**Lattice parameter c and mean nearest-neighbour distance across crystals of space group I4/m**

Here are lattice parameter c and mean nearest-neighbour distance for 8 crystals of space group I4/m. None of these are measured. They were calculated with PBEsol in ABINIT 10.8.3.

```
crystal	c (Å)	mean nearest-neighbour distance (Å)
Ba2NbBiO6	8.652	2.1763
HfTiPb2O6	8.071	2.1088
Sr2ZrTiO6	8.072	2.0948
Sr2HfSnO6	8.220	2.1620
In2Te5	7.293	2.8560
Sr2TaGaO6	7.915	2.0990
Sr2ZrPbO6	8.428	2.1830
Sr2TiPbO6	8.225	2.0950
```

Mean nearest-neighbour distance does not tell us much about lattice parameter c here. There is no clear pattern. In2Te5 has the largest mean nearest-neighbour distance, at 2.8560 Å. Sr2ZrTiO6 has the smallest, at 2.0948 Å.